## A table of crystals that contain strontium and their density and volume per atom

We calculated the density and volume per atom of 13 crystals that contain strontium. The method was MACE-MPA-0, and the program was MACE 0.3.16. The results fill the table below. One column needs no calculation. The mean atomic mass comes straight from the formula.

```
crystal     structure  mean atomic mass (u)  density (g/cm³)  volume per atom (Å³)
Sr3Ca3Hg4        Amm2                 118.5             5.81                33.864
Sr4In2PN         Amm2                  78.1             4.32                30.049
BaSrHfTaO6      F-43m                  68.0             7.98                14.155
SrTa2O6         P-31m                  60.6             6.77                14.871
SrLuGaO4         I4mm                  56.6             7.46                12.597
Sr2TiTaO6        I4/m                  50.0             6.46                12.857
KSrTiBiO6       F-43m                  48.0             5.82                13.689
SrCaHfGeO6      F-43m                  47.5             6.36                12.387
SrSc2HfO6      Pmc2_1                  45.2             6.04                12.425
Sr2Cu3O5         Immm                  44.6             5.81                12.739
SrCaTiSnO6        I-4                  39.0             5.16                12.563
SrCa3F8         Pm-3m                  30.0             3.36                14.821
SrCeH6           R-3m                  29.2             4.68                10.373
```

At the top for volume per atom stands Sr3Ca3Hg4, with 33.864 Å³. At the bottom stands SrCeH6, with 10.373 Å³. In most cases, the crystal with the larger volume per atom also has the higher mean atomic mass. SrCa3F8 and SrLuGaO4 go against the trend. The volume per atom is 14.821 Å³ for SrCa3F8 and 12.597 Å³ for SrLuGaO4. But the mean atomic mass is 30.0 u for SrCa3F8 and 56.6 u for SrLuGaO4, so it is lower for SrCa3F8. The 9 crystals that contain oxygen have a mean volume per atom of 13.143 Å³. The others average 22.277 Å³.